The table below lists 8 hafnium-doped crystals that contain oxygen. For each crystal it gives the substitution energy, gap between filled and empty levels and distance to the site's neighbours. All values were calculated with r2SCAN in VASP.

```json
[
  {"crystal": "LiTaO3", "crystal structure": "R3c", "defect": "Hf-doped, cell of 40 atoms", "substitution energy (eV)": 1.641, "gap between filled and empty levels (eV)": 0.000, "mean distance to neighbours (Å)": 2.13},
  {"crystal": "Li2TaSbO6", "crystal structure": "R3", "defect": "Hf-doped, cell of 40 atoms", "substitution energy (eV)": 1.056, "gap between filled and empty levels (eV)": 0.000, "mean distance to neighbours (Å)": 2.06},
  {"crystal": "NbAlO4", "crystal structure": "C2/m", "defect": "Hf-doped, cell of 36 atoms", "substitution energy (eV)": 0.457, "gap between filled and empty levels (eV)": 0.893, "mean distance to neighbours (Å)": 2.06},
  {"crystal": "ZrTiO4", "crystal structure": "P2/c", "defect": "Hf-doped, cell of 24 atoms", "substitution energy (eV)": -0.268, "gap between filled and empty levels (eV)": 3.474, "mean distance to neighbours (Å)": 2.20},
  {"crystal": "ZrO2", "crystal structure": "P4_2/nmc", "defect": "Hf-doped, cell of 24 atoms", "substitution energy (eV)": -0.297, "gap between filled and empty levels (eV)": 4.620, "mean distance to neighbours (Å)": 2.05},
  {"crystal": "Zr3TiO8", "crystal structure": "I-42m", "defect": "Hf-doped, cell of 48 atoms", "substitution energy (eV)": -0.299, "gap between filled and empty levels (eV)": 3.838, "mean distance to neighbours (Å)": 2.18},
  {"crystal": "ZnO", "crystal structure": "wurtzite", "defect": "Hf-doped, cell of 36 atoms", "substitution energy (eV)": -2.201, "gap between filled and empty levels (eV)": 0.000, "mean distance to neighbours (Å)": 1.97},
  {"crystal": "LiBiO3", "crystal structure": "R3c", "defect": "Hf-doped, cell of 40 atoms", "substitution energy (eV)": -6.726, "gap between filled and empty levels (eV)": 0.000, "mean distance to neighbours (Å)": 2.08}
]
```

Let us compare averages. The 3 crystals that contain zirconium have a mean gap between filled and empty levels of 3.977 eV. The rest have a mean gap between filled and empty levels of 0.179 eV. Sorting the crystals by gap between filled and empty levels does not sort them by distance to the site's neighbours. No clear link between the two appears here. The defect energies are for atoms exchanged with the pure elements. All of the defects are neutral.